Let's start with the table. It holds the elastic constant C33 and bulk modulus of 9 crystals of space group P-3m1, all computed with PET-MAD-S 1.6 in UPET.

```
crystal	C33 (GPa)	bulk modulus (GPa)
Mg3P2	110.0	65.90
Ca2PbF6	126.9	78.95
Rb4TaGaF12	23.0	20.70
Rb2LiRhF6	75.3	29.73
Ta2NbC3	349.3	239.59
Cs2NaBr3	26.4	14.80
Ge3C	239.2	98.96
SrCa2F6	131.0	80.40
GeSn2Te2Se	62.8	43.04
```

Roughly speaking, the crystals that have the higher bulk modulus are also the ones with the higher elastic constant C33, though there are exceptions. Rb4TaGaF12 and Cs2NaBr3 go against the trend. Rb4TaGaF12 has the higher bulk modulus of the two (20.70 GPa versus 14.80 GPa), but its elastic constant C33 of 23.0 GPa is lower than the 26.4 GPa we get for Cs2NaBr3. The elastic constant C33 spans from 23.0 GPa for Rb4TaGaF12 up to 349.3 GPa for Ta2NbC3.